For 7 crystals that contain barium, the minimum direct gaps were calculated with SCAN, using VASP, and are collected in the following table. All structures used here had first been relaxed with PBEsol. The mean atomic mass in the table was not calculated but follows from the formula of each crystal.

| crystal | structure | mean atomic mass (u) | minimum direct gap (eV) |
|---|---|---|---|
| Ba2SrTi3O9 | Cm | 43 | 2.7 |
| Ba2TaAlO6 | P4/mmm | 58 | 1.6 |
| Ba3FeN3 | P6_3/m | 73 | 0.3 |
| Ba2ZrTiO6 | P4/mmm | 51 | 2.4 |
| BaTi2PbO6 | Pmm2 | 54 | 2.6 |
| BaTiB2O6 | R-3 | 30 | 3.0 |
| BaSrZr2O6 | P4/mmm | 50 | 3.9 |

Where the mean atomic mass is higher, the minimum direct gap is mostly smaller. This does not hold for BaTi2PbO6 and Ba2ZrTiO6. The mean atomic mass of BaTi2PbO6 is higher (54 u against 51 u), but its minimum direct gap is larger, at 2.6 eV against 2.4 eV. A clear difference in minimum direct gap (2.4 eV against 3.9 eV) is found between Ba2ZrTiO6 and BaSrZr2O6, even though their mean atomic masses (51 u and 50 u) are close. The minimum direct gap ranges from 0.3 eV for Ba3FeN3 to 3.9 eV for BaSrZr2O6.